## A comparison of net spin moments per atom in crystals of space group P4/mbm that contain fluorine

For this report, 8 crystals of space group P4/mbm that contain fluorine were studied. Their net spin moments per atom, as calculated with r2SCAN in VASP 6.6.1, are shown in the table. The crystal structures used here had been relaxed beforehand with a different method, PBE+U. The column with the mean atomic mass follows from the formula alone and is not a calculated result.

```
crystal    net moment per atom (μB)  mean atomic mass (u)
Cs2KNiF5                       0.22                    51
CsRb2FeF5                      0.45                    51
Cs2RbMnF7                      0.27                    49
Rb3MnF5                        0.56                    45
CsRb2MnF7                      0.27                    45
Rb3CrF7                        0.18                    40
Rb3VF7                         0.09                    40
Na3VF7                         0.09                    23
```

For the crystals that contain manganese, 3 in total, the mean net spin moment per atom is 0.37 μB. For the rest it is 0.21 μB. Crystals with a larger net spin moment per atom mostly have a higher mean atomic mass as well, although this is a tendency and not a strict rule. Rb3MnF5 departs from this tendency: its net spin moment per atom is larger than that of Cs2KNiF5 (0.56 μB against 0.22 μB), yet its mean atomic mass is lower (45 u against 51 u).